The table below lists the substitution energy and maximum atomic spin moment of 10 point defects in crystals that contain sulfur, calculated at the PBE level with Quantum ESPRESSO.

| crystal | crystal structure | defect | substitution energy (eV) | max. spin moment of an atom (μB) |
|---|---|---|---|---|
| CrAgSeS | R3m | Sb-doped, cell of 28 atoms | 1.553 | 2.70 |
| NaS | P6_3/mmc | P-doped, cell of 32 atoms | 1.673 | 0.22 |
| CuBS2 | I-42d | I-doped, cell of 32 atoms | 3.223 | 0.14 |
| Li2S | Immm | Bi-doped, +3.6% biaxial strain in the (110) plane, cell of 24 atoms | 4.320 | 0.20 |
| CdCu2GeS4 | Pmn2_1 | Cl-doped, cell of 32 atoms | 0.515 | 0.13 |
| Li5CuSO2 | P4/mmm | N-doped, cell of 36 atoms | 4.693 | 0.62 |
| S | P3_221 | Bi-doped, cell of 27 atoms | 0.428 | 0.20 |
| CaMg2S3O12 | P6_3/m | Li-doped, cell of 36 atoms | 3.695 | 0.05 |
| CaS | zinc blende | P-doped, cell of 32 atoms | 3.613 | 0.50 |
| Sn2Se3S | – | V-doped, sheet, cell of 36 atoms | -0.222 | 0.97 |

The maximum atomic spin moment and the substitution energy do not appear to be related in any consistent way here.